**Results for crystals of space group P2/m that contain oxygen: band gap and volume per atom**

Below you find the band gap and volume per atom for 8 crystals of space group P2/m that contain oxygen. The numbers are calculated values. We used PBEsol in VASP 6.6.1. The column for mean atomic mass needs no calculation. The formula gives it directly.

```
crystal    mean atomic mass (u)  band gap (eV)  volume per atom (Å³)
IrRu3O8                      52            0.0                10.367
Nb3WO8                       49            0.0                11.483
LaScAg2O4                    58            2.4                16.109
La4Se3O3                     84            0.2                22.487
CrNiPd2O4                    48            0.0                10.693
HfGe2SnO8                    48            1.4                10.858
NaZnO4                       25            0.0                10.696
Mg7ZnO8                      23            3.7                 9.380
```

Knowing the band gap of a crystal in this table does not tell you much about its mean atomic mass.